# Computed values of volume per atom and maximum zone-centre phonon frequency without LO shift for crystals that contain barium

The following table holds calculated volume per atom and maximum zone-centre phonon frequency without LO shift for 10 crystals that contain barium. The calculations used MACE-MPA-0 and were run in MACE.

```
crystal                volume per atom (Å³)  max. phonon at Γ, no LO shift (cm⁻¹)
Ba4BiPSe (I4mm)                        44.6                                197.49
Ba3Ta2SnO9 (P6_3/mmc)                  17.0                                793.07
KBa2Ta3O9 (P-3m1)                      13.8                                630.39
Ba2Au3Sb3O8 (R32)                      16.9                                346.81
Ba2CaHf3O9 (P4/mmm)                    14.5                                829.22
BaB6 (Pm-3m)                           11.0                               1110.20
BaHfAl2O6 (R32)                        11.2                                738.72
BaMgS2 (R-3m)                          25.3                                258.39
BaNiPdAs2 (I-4m2)                      21.6                                187.16
BaCaTi2O6 (I-42m)                      12.4                                760.00
```

On the whole, a larger volume per atom goes with a lower maximum zone-centre phonon frequency without LO shift. Ba3Ta2SnO9 and KBa2Ta3O9 depart from this pattern. The volume per atom is larger for Ba3Ta2SnO9 (17.0 Å³) than for KBa2Ta3O9 (13.8 Å³), yet the maximum zone-centre phonon frequency without LO shift of Ba3Ta2SnO9, at 793.07 cm⁻¹, is higher than the 630.39 cm⁻¹ found for KBa2Ta3O9. The 6 crystals that contain oxygen have a mean volume per atom of 14.3 Å³, the others one of 25.6 Å³. Although the volume per atom of Ba3Ta2SnO9 (17.0 Å³) is close to that of Ba2Au3Sb3O8 (16.9 Å³), their maximum zone-centre phonon frequencies without LO shift differ clearly, at 793.07 cm⁻¹ and 346.81 cm⁻¹. The largest volume per atom in the table belongs to Ba4BiPSe, the smallest volume per atom to BaB6.